**Calculated maximum zone-centre phonon frequency without LO shift, longitudinal speed of sound and bulk modulus for crystals that contain tin**

Here are 16 crystals that contain tin together with their maximum zone-centre phonon frequency without LO shift, longitudinal speed of sound and bulk modulus. These values are calculated, not measured: the method is CHGNet 0.3.0, and the program is the chgnet package. One column is different: the mean atomic mass is simply taken from the formula of each crystal.

| crystal | max. phonon at Γ, no LO shift (cm⁻¹) | longitudinal speed of sound (km/s) | mean atomic mass (u) | bulk modulus (GPa) |
|---|---|---|---|---|
| WSn3O8 (P2) | 486.99 | 3.4 | 56 | 40.12 |
| Mg2Sn (antifluorite) | 166.56 | 3.5 | 56 | 38.44 |
| ZnSnPF (P4/mmm) | 303.44 | 4.5 | 59 | 74.40 |
| Na2CoSnO4 (C2/m) | 502.61 | 4.6 | 36 | 73.76 |
| Ba2SnO4 (I4/mmm) | 511.81 | 4.8 | 65 | 90.51 |
| La2NiSnO6 (P2_1/c) | 574.59 | 5.0 | 55 | 115.25 |
| BaSnSO2 (P4/mmm) | 453.45 | 5.2 | 64 | 104.39 |
| Li2SnO2 (P-3m1) | 517.02 | 5.2 | 33 | 82.18 |
| SnO2 (P4_2/mnm) | 661.47 | 5.8 | 50 | 147.50 |
| SnO2 (rutile) | 661.25 | 5.8 | 50 | 147.50 |
| KLaSn2O6 (P4/mmm) | 653.73 | 6.1 | 51 | 142.66 |
| Sr3HfSn2O9 (P4/mmm) | 755.35 | 6.3 | 55 | 157.57 |
| GeSnO4 (Cmmm) | 734.45 | 6.5 | 43 | 179.68 |
| W2SnO8 (Cmmm) | 839.24 | 7.0 | 56 | 235.91 |
| CaSnO3 (cubic perovskite) | 687.26 | 7.4 | 41 | 185.46 |
| SnSiO4 (Cmmm) | 793.71 | 7.5 | 35 | 212.71 |

As a rule, bulk modulus and longitudinal speed of sound move together in this table. A higher bulk modulus tends to come with a higher longitudinal speed of sound, though not in every case. Compare La2NiSnO6 and Li2SnO2. La2NiSnO6 has the higher bulk modulus, 115.25 GPa against 82.18 GPa. But its longitudinal speed of sound, 5.0 km/s, is lower than the 5.2 km/s of Li2SnO2. Reading down the bulk modulus column, W2SnO8 has the highest value at 235.91 GPa, and Mg2Sn has the lowest at 38.44 GPa.

Some of the crystals in this list exist only on paper. Calculations of this kind do not settle whether all of them can be made.